**Results for crystals of the CsCl type: density and volume per atom**

Listed here are density and volume per atom for 12 crystals of the CsCl type. The values were obtained from calculations with LDA in the unnamed plane-wave code. Values of mean atomic mass are taken from the formula and were not calculated.

| crystal | density (g/cm³) | volume per atom (Å³) | mean atomic mass (u) |
|---|---|---|---|
| MoSb | 10.4 | 17.4 | 108.9 |
| NaH | 1.7 | 11.9 | 12.0 |
| BeNi | 6.7 | 8.3 | 33.9 |
| ZrOs | 14.0 | 16.8 | 140.7 |
| ZnCu | 9.1 | 11.8 | 64.5 |
| LaTi | 6.4 | 24.2 | 93.4 |
| LiPb | 8.5 | 20.8 | 107.1 |
| ScCu | 5.7 | 15.9 | 54.3 |
| RuSi | 8.9 | 12.1 | 64.6 |
| NbRu | 10.6 | 15.2 | 97.0 |
| SnSb | 7.8 | 25.6 | 120.2 |
| HfOs | 18.7 | 16.4 | 184.4 |

The volume per atom is largest for SnSb and smallest for BeNi, with values of 25.6 Å³ and 8.3 Å³ respectively. Where the mean atomic mass is higher, the volume per atom is usually larger too. One exception is given by HfOs and LaTi, with values of mean atomic mass of 184.4 u and 93.4 u and values of volume per atom of 16.4 Å³ and 24.2 Å³. Here the crystal with the higher mean atomic mass, HfOs, has the smaller volume per atom.